# Densities of states near the Fermi level for a set of crystals that contain tungsten

In the table below are the densities of states near the Fermi level of 14 crystals that contain tungsten. These values were not taken from elsewhere but calculated by us with PBEsol in VASP. Before these calculations, the crystal structures had been relaxed with PBE. No calculation stands behind the mean atomic mass, which we obtained from the formula of each crystal.

\begin{tabular}{lrrr}
\hline
crystal & structure & DOS within 0.2 eV of the Fermi level (states/eV per atom) & mean atomic mass (u) \\
\hline
WMoN & P2/m & 0.56 & 97.9 \\
ZrWSi2 & Pmc2\_1 & 0.68 & 82.8 \\
TaWN2 & P-6m2 & 0.41 & 98.2 \\
HfWN2 & P-6m2 & 0.17 & 97.6 \\
HfWSi2 & Pmc2\_1 & 0.60 & 104.6 \\
NbW2Mo & Imm2 & 0.42 & 139.1 \\
TaW2Mo2C5 & P3m1 & 0.29 & 80.1 \\
TaW2 & CdI2 type & 0.45 & 182.9 \\
WGe & P2\_13 & 0.64 & 128.2 \\
W5Mo2 & Fmmm & 0.49 & 158.7 \\
TiW5 & Cmmm & 0.48 & 161.2 \\
WSiGe & Cmcm & 0.16 & 94.9 \\
TaWMo & P3m1 & 0.47 & 153.6 \\
TiWSi2 & Pmc2\_1 & 0.72 & 72.0 \\
\hline
\end{tabular}

Among these crystals, TiWSi2 has the highest density of states near the Fermi level, at 0.72 states/eV per atom, while WSiGe has the lowest, at 0.16 states/eV per atom. Knowing the mean atomic mass of a crystal in this table tells us little about its density of states near the Fermi level.